### Calculated mean nearest-neighbour distance and formation energy of crystals that contain titanium

Listed below are 12 crystals that contain titanium with their mean nearest-neighbour distance and formation energy. All values were computed with PBE using VASP.

| crystal | mean nearest-neighbour distance (Å) | formation energy (eV/atom) |
|---|---|---|
| Ti5Co (R-3m) | 2.535 | -0.099 |
| Ti6GaSn (P-6m2) | 2.881 | -0.295 |
| Ti2SiGe (C2/m) | 2.618 | -0.497 |
| TiPtSi (F222) | 2.610 | -0.586 |
| TiAlN (P31m) | 2.042 | -0.735 |
| ZrTiS4 (P-4m2) | 2.491 | -1.115 |
| NaLi3TiSe4 (P-43m) | 2.526 | -1.210 |
| HfTiCN (Pm) | 2.171 | -1.341 |
| HfTi2CN2 (P3m1) | 2.172 | -1.466 |
| LaTiSO6 (P312) | 1.875 | -2.199 |
| TiGeO4 (Pmn2_1) | 1.920 | -2.327 |
| Ti2TaNbO8 (C2/m) | 2.011 | -2.841 |

A larger mean nearest-neighbour distance mostly goes with a higher formation energy in these crystals. An exception is Ti2SiGe: its mean nearest-neighbour distance is larger than that of Ti5Co (2.618 Å against 2.535 Å), yet its formation energy is lower (-0.497 eV/atom against -0.099 eV/atom). For the 3 members that contain oxygen, the mean formation energy is -2.456 eV/atom. For all other members it is -0.816 eV/atom. Ti5Co has the highest formation energy in the table, -0.099 eV/atom. The lowest is that of Ti2TaNbO8, -2.841 eV/atom. Although Ti5Co and NaLi3TiSe4 nearly agree in mean nearest-neighbour distance, at 2.535 Å and 2.526 Å, their values of formation energy are distinct: -0.099 eV/atom and -1.210 eV/atom.